**Calculated product of resistivity and mean free path and density for crystals of two elements**

The table below covers 16 crystals of two elements and gives the product of resistivity and mean free path and density of each. PBEsol calculations in VASP supply every value.

\begin{tabular}{lrr}
\hline
crystal & resistivity × mean free path (×10⁻¹⁶ Ω m²) & density (g/cm³) \\
\hline
AuPt3 (Cu3Au type) & 6.170 & 20.992 \\
RhIr (P4/mmm) & 3.639 & 17.794 \\
NbW3 (P2/m) & 8.995 & 16.655 \\
NiPd (Pmmn) & 5.680 & 10.848 \\
GaRu (CsCl type) & 5.704 & 10.604 \\
Cu2Ru (CdI2 type) & 6.085 & 10.326 \\
CoMo3 (Immm) & 6.964 & 10.128 \\
ZnAg3 (Imm2) & 10.341 & 10.118 \\
LaHg (CsCl type) & 10.146 & 9.941 \\
AgSn3 (I4/mmm) & 9.417 & 8.062 \\
AlPb (P4/mmm) & 6.583 & 8.059 \\
TaAl2 (I4/mmm) & 8.592 & 7.944 \\
RbBi (P4/mmm) & 17.167 & 6.935 \\
MgZr3 (I4/mmm) & 27.258 & 5.713 \\
Na2Au (I4/mcm) & 15.271 & 5.476 \\
Be5Cd (R32) & 22.963 & 4.253 \\
\hline
\end{tabular}

At 27.258 ×10⁻¹⁶ Ω m², the product of resistivity and mean free path of MgZr3 is the largest in the table. RhIr sits at the other end with 3.639 ×10⁻¹⁶ Ω m². The product of resistivity and mean free path and the density tend to move in opposite directions: a larger product of resistivity and mean free path usually comes with a lower density.

Compare ZnAg3 with TaAl2: ZnAg3 has a larger product of resistivity and mean free path (10.341 ×10⁻¹⁶ Ω m² against 8.592 ×10⁻¹⁶ Ω m²), and still its density is higher (10.118 g/cm³ against 7.944 g/cm³). With products of resistivity and mean free path of 6.170 ×10⁻¹⁶ Ω m² and 6.085 ×10⁻¹⁶ Ω m², AuPt3 and Cu2Ru are almost alike in this respect. Their densities, 20.992 g/cm³ and 10.326 g/cm³, are not.